### Crystals of space group P-6m2 compared by Debye temperature, maximum zone-centre phonon frequency without LO shift and elastic constant C44

For 20 crystals of space group P-6m2, the Debye temperature, maximum zone-centre phonon frequency without LO shift and elastic constant C44 were computed with PET-OMat-S, using UPET. The results are given in the table.

```json
[
  {"crystal": "LiLaAg", "elastic Debye temperature (K)": 152, "max. phonon at Γ, no LO shift (cm⁻¹)": 323.9, "C44 (GPa)": 15},
  {"crystal": "ZnPd4Pb", "elastic Debye temperature (K)": 179, "max. phonon at Γ, no LO shift (cm⁻¹)": 195.5, "C44 (GPa)": 12},
  {"crystal": "Zr7V", "elastic Debye temperature (K)": 220, "max. phonon at Γ, no LO shift (cm⁻¹)": 228.4, "C44 (GPa)": 28},
  {"crystal": "Ba2CuAuAs2", "elastic Debye temperature (K)": 223, "max. phonon at Γ, no LO shift (cm⁻¹)": 153.0, "C44 (GPa)": 26},
  {"crystal": "LiLu2ZnIn2", "elastic Debye temperature (K)": 223, "max. phonon at Γ, no LO shift (cm⁻¹)": 386.3, "C44 (GPa)": 28},
  {"crystal": "TiAgPt2", "elastic Debye temperature (K)": 227, "max. phonon at Γ, no LO shift (cm⁻¹)": 283.6, "C44 (GPa)": 38},
  {"crystal": "NiAg3", "elastic Debye temperature (K)": 244, "max. phonon at Γ, no LO shift (cm⁻¹)": 213.7, "C44 (GPa)": 28},
  {"crystal": "LaAlGa", "elastic Debye temperature (K)": 341, "max. phonon at Γ, no LO shift (cm⁻¹)": 318.0, "C44 (GPa)": 54},
  {"crystal": "Ge3C", "elastic Debye temperature (K)": 352, "max. phonon at Γ, no LO shift (cm⁻¹)": 726.7, "C44 (GPa)": 39},
  {"crystal": "FeCo2Ni", "elastic Debye temperature (K)": 449, "max. phonon at Γ, no LO shift (cm⁻¹)": 273.5, "C44 (GPa)": 69},
  {"crystal": "Hf2W3N5", "elastic Debye temperature (K)": 467, "max. phonon at Γ, no LO shift (cm⁻¹)": 579.8, "C44 (GPa)": 98},
  {"crystal": "Co2NiRu", "elastic Debye temperature (K)": 468, "max. phonon at Γ, no LO shift (cm⁻¹)": 271.9, "C44 (GPa)": 89},
  {"crystal": "ZrTa2N3", "elastic Debye temperature (K)": 482, "max. phonon at Γ, no LO shift (cm⁻¹)": 473.5, "C44 (GPa)": 146},
  {"crystal": "ScV2IN2", "elastic Debye temperature (K)": 485, "max. phonon at Γ, no LO shift (cm⁻¹)": 492.7, "C44 (GPa)": 54},
  {"crystal": "ZnCo6P4", "elastic Debye temperature (K)": 502, "max. phonon at Γ, no LO shift (cm⁻¹)": 458.4, "C44 (GPa)": 75},
  {"crystal": "TiMoSi2", "elastic Debye temperature (K)": 506, "max. phonon at Γ, no LO shift (cm⁻¹)": 421.2, "C44 (GPa)": 146},
  {"crystal": "Zr3W2N5", "elastic Debye temperature (K)": 593, "max. phonon at Γ, no LO shift (cm⁻¹)": 582.9, "C44 (GPa)": 145},
  {"crystal": "TiTa4N5", "elastic Debye temperature (K)": 598, "max. phonon at Γ, no LO shift (cm⁻¹)": 613.3, "C44 (GPa)": 173},
  {"crystal": "Zr2Nb3N5", "elastic Debye temperature (K)": 685, "max. phonon at Γ, no LO shift (cm⁻¹)": 607.2, "C44 (GPa)": 145},
  {"crystal": "Al5GaN6", "elastic Debye temperature (K)": 804, "max. phonon at Γ, no LO shift (cm⁻¹)": 719.0, "C44 (GPa)": 171}
]
```

- Crystals with a higher Debye temperature mostly have a higher maximum zone-centre phonon frequency without LO shift as well, though this is a tendency and not a strict rule.
- Compare TiMoSi2 with Ge3C. Although TiMoSi2 has the higher Debye temperature (506 K versus 352 K), its maximum zone-centre phonon frequency without LO shift of 421.2 cm⁻¹ is lower than the 726.7 cm⁻¹ of Ge3C.
- Hf2W3N5 and Co2NiRu have nearly the same Debye temperature (467 K and 468 K) but clearly different maximum zone-centre phonon frequencies without LO shift: 579.8 cm⁻¹ and 271.9 cm⁻¹.
- Looking at the maximum zone-centre phonon frequency without LO shift column, the largest value is 726.7 cm⁻¹ for Ge3C and the smallest is 153.0 cm⁻¹ for Ba2CuAuAs2.
- Of the crystals in the table, 7 contain nitrogen. Their mean maximum zone-centre phonon frequency without LO shift is 581.2 cm⁻¹, while the others average 327.2 cm⁻¹.